Crystals that contain germanium: band gap and effective electron mass

The table lists band gap and effective electron mass for 19 crystals that contain germanium. All values are calculated with LDA in GPAW. Prior structure relaxation: PBE.

| crystal | band gap (eV) | electron mass (mₑ) |
|---|---|---|
| HfSiGeSnO8 (P2) | 2.1 | 0.31 |
| HfGeO4 (Pmmn) | 1.6 | 0.34 |
| HfGeO4 (Cmmm) | 1.3 | 0.32 |
| HfSi2GeO8 (Cm) | 3.0 | 0.53 |
| K4Na4SiGe3As8 (C2) | 0.6 | 0.13 |
| Sc2SiGeO7 (Cm) | 4.2 | 2.22 |
| GeC2O6 (C222) | 4.0 | 0.77 |
| SiGe2SnO8 (P-1) | 1.2 | 0.17 |
| SiGe3O8 (Cmmm) | 1.8 | 0.26 |
| Hf2GeN4 (Pm) | 1.3 | 0.42 |
| HfGeO4 (I-4m2) | 2.7 | 0.51 |
| Si3GeO8 (P2/m) | 3.2 | 0.46 |
| Hf2GeO6 (C222) | 4.2 | 0.63 |
| Zr2GeO6 (C2) | 4.3 | 0.67 |
| Zr3GeO8 (P2/m) | 1.9 | 0.55 |
| SiGeSn2O8 (Cmmm) | 1.0 | 0.21 |
| Y2SiGeO7 (Cm) | 4.2 | 0.47 |
| Zr2GeO6 (C222) | 4.3 | 0.68 |
| HfNb2GeO8 (Cm) | 1.4 | 0.94 |

Sc2SiGeO7 tops the table in effective electron mass with 2.22 mₑ, and K4Na4SiGe3As8 comes last with 0.13 mₑ. Band gap and effective electron mass tend to rise together in this table.

Against the trend, Y2SiGeO7 has a larger band gap than HfNb2GeO8, 4.2 eV against 1.4 eV, while its effective electron mass of 0.47 mₑ is smaller than the 0.94 mₑ of HfNb2GeO8. Likewise, Si3GeO8 has a larger band gap than Zr3GeO8 (3.2 eV against 1.9 eV) but a smaller effective electron mass (0.46 mₑ against 0.55 mₑ).